Calculated effective hole mass and minimum direct gap of crystals of three elements

For 7 crystals of three elements, the effective hole mass and minimum direct gap were calculated with PBE, using VASP 6.6.1, and are collected in the table. Before these calculations, the structures were relaxed with rVV10.

| crystal | structure | hole mass (mₑ) | minimum direct gap (eV) |
|---|---|---|---|
| Sc2Ge2S5 | P-3m1 | 0.571 | 1.0 |
| Pb2SeS | Amm2 | 0.237 | 0.9 |
| Ga2Ge2O5 | P-3m1 | 1.049 | 0.8 |
| Sc2Ge2Se5 | P-3m1 | 0.600 | 0.8 |
| Ge2SeS | Pmn2_1 | 0.374 | 1.2 |
| GeSnS2 | Pmn2_1 | 0.362 | 1.2 |
| Sc2Ge2Te5 | P-3m1 | 0.766 | 0.8 |

Of the listed crystals, Ga2Ge2O5 has the largest effective hole mass, at 1.049 mₑ, and Pb2SeS the smallest, at 0.237 mₑ. In general, the minimum direct gap is smaller where the effective hole mass is larger. Not all crystals follow this pattern. For Ge2SeS, the effective hole mass is 0.374 mₑ and thus larger than the 0.237 mₑ of Pb2SeS, while the minimum direct gap of Ge2SeS (1.2 eV) is larger than that of Pb2SeS (0.9 eV). Among the listed crystals, 4 contain sulfur. Their mean effective hole mass is 0.386 mₑ, compared with 0.805 mₑ for the rest.